### Defect formation energy, outward shift of the neighbours and maximum shift of a host atom of point defects in crystals that contain silicon

Below are the defect formation energy, outward shift of the neighbours and maximum shift of a host atom for 18 point defects in crystals that contain silicon, calculated with PBEsol as implemented in the unnamed code.

```
crystal    crystal structure                                                                                     defect  defect formation energy (eV)  mean outward shift of neighbours (Å)  max. shift of a host atom (Å)
SnSiO4                  Cmmm                 Si-on-Sn antisite, −1% biaxial strain in the (001) plane, cell of 24 atoms                        -2.763                                  -0.2                           0.22
SiGeSn2                 P3m1                                Ge-on-Si antisite (next to 1 Ge and 3 Sn), cell of 32 atoms                        -0.172                                   0.0                           0.04
Si2Ge2SnC               P3m1  Si-on-Ge antisite (3-fold site), −2% biaxial strain in the (0001) plane, cell of 54 atoms                        -0.070                                   0.0                           0.03
SiGe                    R-3m                                                        Si-on-Ge antisite, cell of 64 atoms                         0.022                                   0.0                           0.04
Si3Ge4Sn               P-43m                                                        Sn-on-Si antisite, cell of 32 atoms                         0.086                                   0.2                           0.18
WSi2                  P6_222                                                               Si vacancy, cell of 26 atoms                         0.768                                   0.0                           0.19
WSiC2                 P6_3mc                                                         W-on-Si antisite, cell of 32 atoms                         1.423                                   0.1                           0.14
Si4GeC                  P3m1                                                               Ge vacancy, cell of 23 atoms                         1.558                                  -0.5                           0.50
Si5C3                   P3m1                                           Si-on-C antisite (site 2 of 3), cell of 32 atoms                         1.642                                   0.3                           0.73
V3Si                   Pm-3n                                                                V vacancy, cell of 31 atoms                         1.693                                   0.0                           0.18
NiPtSi2               Pmc2_1                                                               Ni vacancy, cell of 31 atoms                         1.873                                  -0.1                           0.18
VW4Si7Ge3                 Cm                                                  W vacancy (site 3 of 4), cell of 29 atoms                         3.200                                  -0.1                           0.17
Hf2Ni2Si3               Cmcm                                                 Si vacancy (6-fold site), cell of 27 atoms                         3.455                                   0.0                           0.13
Si9Ge                     Cm                                                 Si vacancy (site 2 of 9), cell of 29 atoms                         3.615                                  -0.2                           0.29
CeCo2Si2              I4/mmm                                                               Si vacancy, cell of 24 atoms                         3.643                                   0.0                           0.09
SiC                      R3m                                                  C vacancy (site 5 of 5), cell of 69 atoms                         4.232                                   0.0                           0.05
Pt2Si                   P31m                                          Pt-on-Si antisite (site 2 of 2), cell of 27 atoms                         4.913                                   0.1                           0.28
TiSi3O8                 P2/m                                                 Si vacancy (site 1 of 2), cell of 47 atoms                        14.314                                   0.1                           0.17
```

The defect formation energy spans from -2.763 eV for the Si-on-Sn antisite in SnSiO4 up to 14.314 eV for the Si vacancy in TiSi3O8. In this table the maximum shift of a host atom and the defect formation energy show no clear relation to each other. Averaged over the 4 entries that contain tin, the defect formation energy is -0.730 eV, while the remaining crystals average 3.311 eV.

All defects here are neutral, with energies given for atoms exchanged with the pure elements.